Elastic constant C13 and maximum zone-centre phonon frequency without LO shift of crystals of space group P3m1 that contain sulfur

We ran PET-OMAD-S calculations in UPET for 7 crystals of space group P3m1 that contain sulfur and report their elastic constant C13 and maximum zone-centre phonon frequency without LO shift in the following table. The mean atomic mass is not a result of the calculations. It follows directly from the formula.

<table>
<tr><th>crystal</th><th>mean atomic mass (u)</th><th>C13 (GPa)</th><th>max. phonon at Γ, no LO shift (cm⁻¹)</th></tr>
<tr><td>SnPbSeS</td><td>109</td><td>20.2</td><td>197</td></tr>
<tr><td>Zn2SeS</td><td>60</td><td>39.6</td><td>300</td></tr>
<tr><td>Hg6Te3Se2S</td><td>148</td><td>31.5</td><td>237</td></tr>
<tr><td>Zn2Cd4Se3S3</td><td>76</td><td>40.9</td><td>316</td></tr>
<tr><td>Zn2Cd2SeS3</td><td>66</td><td>43.0</td><td>330</td></tr>
<tr><td>Mg3Pb3SeS5</td><td>78</td><td>43.7</td><td>320</td></tr>
<tr><td>Zn3Hg3Se5S</td><td>102</td><td>40.2</td><td>308</td></tr>
</table>

- The highest maximum zone-centre phonon frequency without LO shift belongs to Zn2Cd2SeS3, at 330 cm⁻¹. The lowest belongs to SnPbSeS, at 197 cm⁻¹.
- As a rule, the elastic constant C13 tends to be higher where the maximum zone-centre phonon frequency without LO shift is higher.
- Compare Zn2Cd2SeS3 and Mg3Pb3SeS5: Zn2Cd2SeS3 has a higher maximum zone-centre phonon frequency without LO shift, 330 cm⁻¹ against 320 cm⁻¹, and still its elastic constant C13 of 43.0 GPa is lower than the 43.7 GPa of Mg3Pb3SeS5.
- For the 4 entries that contain zinc, the maximum zone-centre phonon frequency without LO shift averages 314 cm⁻¹. The remaining entries average 251 cm⁻¹.